The following table contains the layer spacing and mean nearest-neighbour distance of 7 sheets that contain mercury. These values were obtained by calculation with MACE-MPA-0+D3(BJ), run in MACE.

| crystal | form | layer spacing (Å) | mean nearest-neighbour distance (Å) |
|---|---|---|---|
| HgPbTe2 | turned 180°, Te over Te | 9.05 | 2.8987 |
| HgI2 | 2 layers | 6.05 | 2.8489 |
| Cd3HgBr3Cl5 | 2 layers | 6.07 | 2.7072 |
| Hg2GeO4 | 2 layers | 3.04 | 1.8574 |
| Hg6Si2O7 | 2 layers | 3.70 | 1.8507 |
| Hg4TeSO8 | 2 layers | 4.82 | 1.8211 |
| Hg2SiO4 | 2 layers | 2.95 | 1.7607 |

A larger layer spacing was usually found in the crystals whose mean nearest-neighbour distance was larger. One exception was Hg2GeO4, whose mean nearest-neighbour distance of 1.8574 Å was larger than the 1.8211 Å of Hg4TeSO8, while its layer spacing, 3.04 Å, was smaller than that of Hg4TeSO8, 4.82 Å. The layer spacing ranged from 2.95 Å for Hg2SiO4 to 9.05 Å for HgPbTe2. Splitting the table gave a mean layer spacing of 3.63 Å for the 4 crystals that contain oxygen and of 7.06 Å for the others.